Listed below are 10 point defects in crystals that contain oxygen together with their maximum gap near the Fermi level and maximum atomic spin moment. Each value comes from a calculation with LDA in VASP. Before these calculations, the structures were relaxed with HSE06.

```
crystal    crystal structure                                    defect  max. gap near the Fermi level (eV)  max. spin moment of an atom (μB)
Bi2SiO5               Cmc2_1                Sb-doped, cell of 32 atoms                               1.786                              0.17
Sr2SnO4                 Cmce                 P-doped, cell of 28 atoms                               1.198                              0.25
Al2O3                   Pbcn                Sn-doped, cell of 40 atoms                               3.562                              0.34
ScTaO4                  P2/c                                    25% Ir                               1.881                              1.04
Si2N2O                Cmc2_1  far pair of Nb dopants, cell of 40 atoms                               2.579                              0.75
ZrSiO4              I4_1/amd                Bi-doped, cell of 48 atoms                               2.517                              0.16
AlWO4                   C2/m                Br-doped, cell of 36 atoms                               0.700                              0.27
La2MgHfO6             P2_1/c                                   8.33% N                               3.296                              0.48
MgSiO3                  C2/c                Bi-doped, cell of 40 atoms                               3.171                              0.20
SiO2                    C2/c                                  8.33% Br                               2.764                              0.26
```

The maximum atomic spin moment ranges from 0.16 μB for Bi-doped ZrSiO4 to 1.04 μB for ScTaO4 with 25% Ir. No consistent pattern links the maximum gap near the Fermi level to the maximum atomic spin moment here.